### Crystals that contain zirconium: densities of states near the Fermi level

The following table gives densities of states near the Fermi level for 13 crystals that contain zirconium, as calculated by GPAW at the r2SCAN level. Structure relaxation was carried out with PBEsol prior to the calculations reported here. Unlike the other columns, mean atomic mass does not come from the calculations but from the formula.

```json
[
  {"crystal": "ZrAs", "structure": "zinc blende", "mean atomic mass (u)": 83.07, "DOS within 0.2 eV of the Fermi level (states/eV per atom)": 0.585},
  {"crystal": "Zr3Sn", "structure": "Pm-3n", "mean atomic mass (u)": 98.10, "DOS within 0.2 eV of the Fermi level (states/eV per atom)": 1.278},
  {"crystal": "ZrGa3", "structure": "I4/mmm", "mean atomic mass (u)": 75.10, "DOS within 0.2 eV of the Fermi level (states/eV per atom)": 0.253},
  {"crystal": "ZrCuSiP", "structure": "P4/nmm", "mean atomic mass (u)": 53.46, "DOS within 0.2 eV of the Fermi level (states/eV per atom)": 0.149},
  {"crystal": "ZrNbV2Si4", "structure": "Pmm2", "mean atomic mass (u)": 49.79, "DOS within 0.2 eV of the Fermi level (states/eV per atom)": 0.613},
  {"crystal": "ZrNb3C2", "structure": "Cm", "mean atomic mass (u)": 65.66, "DOS within 0.2 eV of the Fermi level (states/eV per atom)": 0.624},
  {"crystal": "ZrPtSi2", "structure": "Pmn2_1", "mean atomic mass (u)": 85.62, "DOS within 0.2 eV of the Fermi level (states/eV per atom)": 0.261},
  {"crystal": "ZrV2Co2", "structure": "I4/mmm", "mean atomic mass (u)": 62.19, "DOS within 0.2 eV of the Fermi level (states/eV per atom)": 0.584},
  {"crystal": "ZrB2", "structure": "P6/mmm", "mean atomic mass (u)": 37.61, "DOS within 0.2 eV of the Fermi level (states/eV per atom)": 0.099},
  {"crystal": "ZrHf", "structure": "WC type", "mean atomic mass (u)": 134.86, "DOS within 0.2 eV of the Fermi level (states/eV per atom)": 0.743},
  {"crystal": "ZrN", "structure": "NiAs type", "mean atomic mass (u)": 52.62, "DOS within 0.2 eV of the Fermi level (states/eV per atom)": 0.253},
  {"crystal": "LiZrSiAs", "structure": "P4/nmm", "mean atomic mass (u)": 50.29, "DOS within 0.2 eV of the Fermi level (states/eV per atom)": 0.172},
  {"crystal": "Zr2Ir", "structure": "I4/mcm", "mean atomic mass (u)": 124.89, "DOS within 0.2 eV of the Fermi level (states/eV per atom)": 1.080}
]
```

Density of states near the Fermi level: maximum 1.278 states/eV per atom for Zr3Sn, minimum 0.099 states/eV per atom for ZrB2. A higher mean atomic mass mostly goes with a higher density of states near the Fermi level. One exception: mean atomic mass is 75.10 u for ZrGa3 and 49.79 u for ZrNbV2Si4, while density of states near the Fermi level is 0.253 states/eV per atom for ZrGa3 and 0.613 states/eV per atom for ZrNbV2Si4, so the density of states near the Fermi level of ZrGa3 is lower despite its higher mean atomic mass. Another case: ZrPtSi2 has a higher mean atomic mass than ZrNb3C2 (85.62 u vs. 65.66 u), while the density of states near the Fermi level of ZrPtSi2 (0.261 states/eV per atom) is lower than that of ZrNb3C2 (0.624 states/eV per atom).